For this exercise I calculated the degree of spin polarisation near the Fermi level and maximum atomic spin moment of 11 crystals that contain zirconium with PBE, running Quantum ESPRESSO, and collected the results in the table below. The crystal structures come from an earlier relaxation with PBEsol. The formula alone fixes the mean atomic mass, so this column does not depend on the calculations.

| crystal | structure | degree of spin polarisation (%) | mean atomic mass (u) | max. spin moment of an atom (μB) |
|---|---|---|---|---|
| Ca2ZrMnBi4 | P-4m2 | 55.98 | 132.8 | 3.571 |
| ZrVTe8 | P422 | 18.47 | 116.3 | 0.675 |
| ZrVIrSi2 | I-4m2 | 44.39 | 78.1 | 1.477 |
| Zr2CrN | P6_3/mmc | 1.45 | 62.1 | 2.341 |
| Zr2VN | P6_3/mmc | 28.49 | 61.8 | 1.179 |
| ZrHfCrN3 | I4mm | 5.59 | 60.6 | 2.311 |
| ZrHfVN3 | Imm2 | 18.06 | 60.4 | 1.088 |
| ZrRu2N3 | I4/mmm | 7.95 | 55.9 | 0.424 |
| ZrVCoSi2 | I-4m2 | 6.79 | 51.5 | 0.869 |
| Zr2VMo2N5 | R3m | 0.62 | 49.5 | 0.552 |
| ZrTi2PbO6 | I-42m | 36.92 | 49.0 | 0.371 |

Crystals with a larger maximum atomic spin moment mostly have a higher mean atomic mass as well. Not every pair fits. The mean atomic mass of ZrHfCrN3 is lower than that of ZrVTe8 (60.6 u against 116.3 u), although the maximum atomic spin moment of ZrHfCrN3 is larger (2.311 μB against 0.675 μB). The largest maximum atomic spin moment in the table belongs to Ca2ZrMnBi4 (3.571 μB), the smallest to ZrTi2PbO6 (0.371 μB).